The table below lists the density, formation energy, volume per atom and density of states near the Fermi level of 13 crystals that contain tantalum. All values were calculated with optB88-vdW in VASP 6.6.1.

| crystal | density (g/cm³) | formation energy (eV/atom) | volume per atom (Å³) | DOS within 0.2 eV of the Fermi level (states/eV per atom) |
|---|---|---|---|---|
| TaInSe4 (P-6m2) | 7.0 | −0.4152 | 24.26 | 0.812 |
| TaSnS4 (P-6m2) | 5.5 | −0.7114 | 21.34 | 0.551 |
| Ta3Pd (Pm-3n) | 15.4 | −0.1471 | 17.45 | 1.093 |
| TiTaW2 (P4mm) | 14.9 | −0.0274 | 16.61 | 1.163 |
| Ta3Mo5 (Im-3m) | 12.8 | −0.1579 | 16.53 | 0.515 |
| TaW2Mo (P4mm) | 16.2 | −0.1128 | 16.48 | 0.439 |
| TaW2Mo (Pmmm) | 16.2 | −0.1113 | 16.47 | 0.425 |
| TaNbRu2 (P4/mmm) | 12.3 | −0.2663 | 16.12 | 0.915 |
| TaAl2W5 (P-4m2) | 15.1 | −0.1013 | 15.89 | 0.319 |
| TaCuW2 (P4mm) | 16.3 | 0.1467 | 15.64 | 0.480 |
| Ta4NbC5 (I4/mmm) | 12.9 | −0.6890 | 11.28 | 0.331 |
| TaMoN2 (P6_3/mmc) | 12.0 | −0.8418 | 10.52 | 0.339 |
| TaWMoN3 (R3) | 13.2 | −0.7207 | 10.52 | 0.513 |

Looking only at the volume per atom, we could hardly tell TiTaW2 (16.61 Å³) from Ta3Mo5 (16.53 Å³). Their density of states near the Fermi level, however, is clearly different, with 1.163 states/eV per atom for TiTaW2 and 0.515 states/eV per atom for Ta3Mo5. The volume per atom and the density of states near the Fermi level tend to go together here. In most cases, a crystal whose volume per atom is larger also has a density of states near the Fermi level that is higher, although there can be exceptions. TaAl2W5 does not follow this pattern. Its volume per atom of 15.89 Å³ is larger than the 10.52 Å³ of TaWMoN3, yet its density of states near the Fermi level, 0.319 states/eV per atom, is lower than that of TaWMoN3 (0.513 states/eV per atom).